### Ionisation energy, surface energy, electron affinity and minimum direct gap across a set of films that contain sodium

Using Quantum ESPRESSO with PBE, the ionisation energy, surface energy, electron affinity and minimum direct gap were calculated for 14 films that contain sodium. The table below shows what came out.

```
crystal	crystal structure	film	ionisation energy (eV)	surface energy (J/m²)	electron affinity (eV)	minimum direct gap (eV)
Na6PbO5(100)	I4mm	11.7 Å	3.65	0.76	3.46	0.23
Na2Bi2TeS3(010)	Cm	6.3 Å	4.60	0.51	4.08	0.52
Na2Ag2TeO(100)	Cmm2	12.2 Å	4.32	0.20	3.12	1.21
Na3PSe4(100)	P-42_1c	11.0 Å	5.41	0.22	3.92	1.49
NaBiTe2(11-20)	R-3m	4.5 Å	4.83	0.20	3.29	1.73
Na3Ag2F5(010)	Immm	4.9 Å	5.21	0.22	3.52	1.75
Na2HgO2(110)	I4/mmm	9.8 Å	4.79	0.22	2.88	1.95
Na4SnS4(001)	P-42_1c	3.5 Å	5.62	0.30	3.51	2.14
NaLuO2(001)	I4_1/amd	10.1 Å	4.34	0.84	1.44	2.94
NaBr(001)	rock salt	9.1 Å	6.40	0.12	2.21	4.19
RbNaTiF6(110)	F-43m	9.0 Å	8.32	0.26	4.07	4.25
NaBiF4(11-20)	R-3m	8.2 Å	6.65	0.23	2.33	4.34
KNaGeF6(110)	F-43m	5.9 Å	8.33	0.29	2.79	5.54
NaF(001)	rock salt	11.7 Å	6.80	0.26	1.18	5.62
```

The surface energy and the ionisation energy show no clear connection in these results. On average, the surface energy is 0.51 J/m² for the 4 crystals that contain oxygen and 0.26 J/m² for all the others.